**Results for films with (001) faces that contain molybdenum: density of states near the Fermi level and mean nearest-neighbour distance**

Calculated values of density of states near the Fermi level and mean nearest-neighbour distance are reported here for 8 films with (001) faces that contain molybdenum. All calculations used PBE as implemented in CP2K.

```json
[
  {"crystal": "MoGe2(001)", "crystal structure": "–", "film": "8 Å, Ge at the surface", "DOS within 0.2 eV of the Fermi level (states/eV per atom)": 0.7, "mean nearest-neighbour distance (Å)": 2.6860},
  {"crystal": "ReMo2(001)", "crystal structure": "Fmmm", "film": "19.9 Å", "DOS within 0.2 eV of the Fermi level (states/eV per atom)": 1.0, "mean nearest-neighbour distance (Å)": 2.6846},
  {"crystal": "Pt2Mo(001)", "crystal structure": "Immm", "film": "12.5 Å", "DOS within 0.2 eV of the Fermi level (states/eV per atom)": 0.9, "mean nearest-neighbour distance (Å)": 2.7387},
  {"crystal": "CoMo2S4(001)", "crystal structure": "C2/m", "film": "16.1 Å", "DOS within 0.2 eV of the Fermi level (states/eV per atom)": 0.6, "mean nearest-neighbour distance (Å)": 2.2923},
  {"crystal": "AlMoGe(001)", "crystal structure": "–", "film": "8 Å, Al at the surface", "DOS within 0.2 eV of the Fermi level (states/eV per atom)": 0.8, "mean nearest-neighbour distance (Å)": 2.6532},
  {"crystal": "W2Mo(001)", "crystal structure": "Fmmm", "film": "6.7 Å", "DOS within 0.2 eV of the Fermi level (states/eV per atom)": 0.9, "mean nearest-neighbour distance (Å)": 2.6866},
  {"crystal": "Ni2Mo(001)", "crystal structure": "Immm", "film": "11.4 Å", "DOS within 0.2 eV of the Fermi level (states/eV per atom)": 1.1, "mean nearest-neighbour distance (Å)": 2.5425},
  {"crystal": "WMo(001)", "crystal structure": "Imma", "film": "13.3 Å", "DOS within 0.2 eV of the Fermi level (states/eV per atom)": 0.7, "mean nearest-neighbour distance (Å)": 2.6945}
]
```

Within this set, mean nearest-neighbour distance does not follow density of states near the Fermi level in any clear way. Of all entries, Pt2Mo(001) shows the largest mean nearest-neighbour distance (2.7387 Å) and CoMo2S4(001) the smallest (2.2923 Å).